### Table of formation energy, density and volume per atom for crystals that contain niobium

The calculations used LAK as implemented in VASP 6.6.1. They were carried out for 14 crystals that contain niobium. The table gives the resulting formation energy, density and volume per atom. The mean atomic mass was taken from the formula. The calculations do not affect it.

\begin{tabular}{lrrrrr}
\hline
crystal & structure & formation energy (eV/atom) & density (g/cm³) & volume per atom (Å³) & mean atomic mass (u) \\
\hline
Ti4Nb2C3N3 & Pm & -1.16 & 5.95 & 10.596 & 37.9 \\
NbAs2 & C2/m & -0.51 & 7.14 & 18.823 & 80.9 \\
TiNbCN & P4/mmm & -1.10 & 6.39 & 10.830 & 41.7 \\
Nb3Sn & Pm-3n & -0.21 & 8.36 & 19.745 & 99.4 \\
TiNbRe2 & C2/m & -0.33 & 13.23 & 16.101 & 128.3 \\
NbAs & I4\_1md & -0.71 & 7.62 & 18.294 & 83.9 \\
TaNbRe2 & C2/m & -0.27 & 16.10 & 16.668 & 161.6 \\
Nb2Mo2Si7Ge & P4mm & -0.31 & 6.19 & 14.455 & 53.9 \\
K2TaNbO6 & Fm-3m & -2.96 & 5.74 & 12.969 & 44.8 \\
TaNb2Sb & Ama2 & -0.27 & 10.53 & 19.266 & 122.1 \\
TaNbN2 & P3m1 & -0.88 & 9.35 & 13.402 & 75.5 \\
Ti4NbRuC3N3 & Pm & -0.97 & 6.14 & 10.441 & 38.6 \\
TiNbSi4 & Amm2 & -0.38 & 4.76 & 14.721 & 42.2 \\
Nb6AlSn & Pm-3 & -0.22 & 7.77 & 18.788 & 87.9 \\
\hline
\end{tabular}

In most pairs of crystals, the one with the larger volume per atom also has the higher formation energy. An exception appears with NbAs and Nb2Mo2Si7Ge. With 18.294 Å³, NbAs has the larger volume per atom, while Nb2Mo2Si7Ge has 14.455 Å³. The formation energy of NbAs, -0.71 eV/atom, is lower than the -0.31 eV/atom of Nb2Mo2Si7Ge. The formation energy ranges from -2.96 eV/atom for K2TaNbO6 to -0.21 eV/atom for Nb3Sn.